## Electron affinity, ionisation energy and minimum direct gap for a set of films with (110) faces

For 6 films with (110) faces, the electron affinity, ionisation energy and minimum direct gap were calculated with PBE+D3(BJ), using SIESTA. The values are collected below. These values rest on structures relaxed earlier with PBE.

\begin{tabular}{lrrrrr}
\hline
crystal & crystal structure & film & electron affinity (eV) & ionisation energy (eV) & minimum direct gap (eV) \\
\hline
Mg3ZnO4(110) & P4/mmm & 8.5 Å & 2.26 & 4.840 & 2.9 \\
LiPN2(110) & I-42d & 8.1 Å & 3.20 & 6.049 & 2.9 \\
Ga2O3(110) & C2/m & 9.0 Å & 4.95 & 6.768 & 1.8 \\
InAs(110) & zinc blende & 4.4 Å & 3.41 & 5.059 & 1.7 \\
CsRbSnBr6(110) & F-43m & 11.8 Å & 4.87 & 6.323 & 1.5 \\
InCuSe2(110) & I-42d & 6.2 Å & 4.24 & 5.115 & 1.1 \\
\hline
\end{tabular}

Of the crystals in the table, Ga2O3(110) has the highest ionisation energy, 6.768 eV, and Mg3ZnO4(110) the lowest, 4.840 eV. As a tendency, the crystals with the larger electron affinities are also those with the higher ionisation energies, with some exceptions. This does not hold for InAs(110) against LiPN2(110). With 3.41 eV its electron affinity is larger than the 3.20 eV of LiPN2(110), but its ionisation energy is lower: 5.059 eV compared with 6.049 eV.